### Calculated gap between filled and empty levels and defect formation energy of point defects in crystals that contain selenium

Each row gives the calculated gap between filled and empty levels and defect formation energy for one of 9 point defects in crystals that contain selenium. The calculations used LDA, run in CP2K.

\begin{tabular}{lrrrr}
\hline
crystal & crystal structure & defect & gap between filled and empty levels (eV) & defect formation energy (eV) \\
\hline
MoTeSe & P-6m2 & Mo-on-Te antisite, cell of 24 atoms & 0.000 & 3.97 \\
Bi6Te5Se & P3m1 & N interstitial, cell of 37 atoms & 0.000 & 2.29 \\
CdPbTeSe & R3m & Te vacancy, +3\% biaxial strain in the (0001) plane, cell of 27 atoms & 0.000 & 1.89 \\
Sn4Se3S5 & P3m1 & Sn-on-Se antisite (site 3 of 3), cell of 36 atoms & 0.000 & 1.15 \\
Cd5Te2SeS2 & R3m & S interstitial, cell of 31 atoms & 0.125 & 0.83 \\
Sn2SeS3 & P3m1 & Sn interstitial, cell of 25 atoms & 0.000 & 0.64 \\
Se & P3\_121 & O interstitial, cell of 28 atoms & 0.270 & 0.02 \\
Bi2Sb2Te5Se & Pm & Bi-on-Sb antisite (next to 1 Se and 5 Te), cell of 30 atoms & 0.161 & -0.20 \\
GaCu2BSe4 & I-4 & Ga-on-B antisite, cell of 32 atoms & 0.922 & -0.87 \\
\hline
\end{tabular}

Of all entries, the Mo-on-Te antisite in MoTeSe has the highest defect formation energy, at 3.97 eV. The Ga-on-B antisite in GaCu2BSe4 has the lowest, at -0.87 eV. Where the gap between filled and empty levels is larger, the defect formation energy is mostly lower. The S interstitial in Cd5Te2SeS2 and the Sn interstitial in Sn2SeS3 depart from this. The S interstitial in Cd5Te2SeS2 has the larger gap between filled and empty levels (0.125 eV against 0.000 eV), yet its defect formation energy is higher (0.83 eV against 0.64 eV). Only neutral defects are considered. The pure elements serve as the reservoir for exchanged atoms.